Computed volume per atom and density, crystals of space group P4/mmm

For 12 crystals of space group P4/mmm, the table shows volume per atom and density. These are results of PBE calculations run in the unnamed plane-wave code. Mean atomic mass is not a calculated result. It follows from the formula.

| crystal | volume per atom (Å³) | density (g/cm³) | mean atomic mass (u) |
|---|---|---|---|
| BaCd3Se4 | 52.20 | 3.14 | 99 |
| RbGa3Te2 | 36.67 | 4.15 | 92 |
| KZnI3 | 38.28 | 4.21 | 97 |
| Be4TeSe3 | 18.50 | 4.49 | 50 |
| TiGa3Se2 | 24.54 | 4.68 | 69 |
| HgSi4 | 18.09 | 5.75 | 63 |
| TiPd3Ge | 23.19 | 6.30 | 88 |
| NaHf | 25.42 | 6.58 | 101 |
| LaTl3H6 | 16.89 | 7.45 | 76 |
| Ti3Ta5 | 17.88 | 12.17 | 131 |
| WC | 13.08 | 12.43 | 98 |
| CsRe3 | 17.82 | 16.11 | 173 |

Broadly, as the density rises here, the volume per atom falls. NaHf and Be4TeSe3 are an exception. The density of NaHf, 6.58 g/cm³, exceeds that of Be4TeSe3, 4.49 g/cm³, yet the volume per atom of NaHf is larger: 25.42 Å³ against 18.50 Å³. Heavier atoms make NaHf denser than Be4TeSe3: they average 101 u, compared with 50 u. That outweighs the larger volume per atom of NaHf, since density is mean atomic mass divided by volume per atom.